Here are 6 films with (110) faces. We calculated their electron affinity, ionisation energy and band gap with HISS, using the unnamed code. One thing to know: the crystal structures came from an earlier relaxation with PBEsol.

```
crystal                               film  electron affinity (eV)  ionisation energy (eV)  band gap (eV)
BeSnSb2(110)       11 Å, Sb at the surface                    4.61                    5.01           0.40
Be5Sn5Sb6As4(110)  11 Å, As at the surface                    4.59                    5.16           0.57
Be5Sn5Sb6P4(110)    11 Å, P at the surface                    4.66                    5.24           0.58
Mg5Zn5Te6S4(110)    11 Å, S at the surface                    3.42                    6.20           2.78
MgZnTe2(110)       11 Å, Te at the surface                    3.22                    6.30           3.08
Mg5Zn5Te6Se4(110)  11 Å, Se at the surface                    3.36                    6.33           2.97
```

For the band gap, the two ends are MgZnTe2(110) at 3.08 eV and BeSnSb2(110) at 0.40 eV. Now compare the ionisation energy with the band gap. A higher ionisation energy mostly comes with a larger band gap. Here's an exception. The ionisation energy of Mg5Zn5Te6Se4(110), 6.33 eV, is higher than the 6.30 eV of MgZnTe2(110). Even so, the band gap of Mg5Zn5Te6Se4(110) is smaller: 2.97 eV, where MgZnTe2(110) has 3.08 eV.